The table lists the band gaps of 11 crystals of two elements, calculated with PBE0 in VASP 6.6.1. Structural relaxation preceded the calculations and was done with r2SCAN+D3(BJ). The mean atomic mass follows from the formula of each crystal and therefore does not depend on the calculations.

| crystal | mean atomic mass (u) | band gap (eV) |
|---|---|---|
| BiSe (P-3m1) | 144.0 | 0.754 |
| InTe (R-3m) | 121.2 | 1.414 |
| Bi2S3 (Pnnm) | 102.8 | 1.825 |
| NbBr4 (C2/m) | 82.5 | 2.513 |
| AlTe (R-3m) | 77.3 | 2.221 |
| HfCl4 (P2/c) | 64.1 | 5.983 |
| SnS2 (CdI2 type) | 60.9 | 3.038 |
| ZrS2 (CdI2 type) | 51.8 | 2.350 |
| As2S3 (P2_1/c) | 49.2 | 3.421 |
| ZrCl4 (P2/c) | 46.6 | 5.590 |
| P4S5 (P2_1/m) | 31.6 | 4.041 |

The band gap ranges from 0.754 eV for BiSe to 5.983 eV for HfCl4. There is a general tendency for the mean atomic mass to be lower where the band gap is larger. The tendency does not hold for HfCl4 and As2S3. The band gap of HfCl4, 5.983 eV, is larger than that of As2S3, 3.421 eV, but its mean atomic mass, 64.1 u, is higher than the 49.2 u of As2S3.